### Results for sheets that contain iron: density of states near the Fermi level and maximum atomic spin moment

For 6 sheets that contain iron, the density of states near the Fermi level and maximum atomic spin moment were calculated with rVV10 in the unnamed code. The results are given in the following table.

```
crystal             form  DOS within 0.2 eV of the Fermi level (states/eV per atom)  max. spin moment of an atom (μB)
Fe2P2Se3S3  single layer                                                      0.621                               3.3
FeBr2           4 layers                                                      0.986                               3.5
CdFeBr4         2 layers                                                      0.575                               3.5
FeI2        single layer                                                      1.111                               3.4
FeClO       single layer                                                      0.935                               3.1
MnFePBr         3 layers                                                      0.676                               2.4
```

At 1.111 states/eV per atom, the density of states near the Fermi level of FeI2 is the highest in this set. That of CdFeBr4, at 0.575 states/eV per atom, is the lowest. Within this set of crystals, the density of states near the Fermi level shows no evident dependence on the maximum atomic spin moment.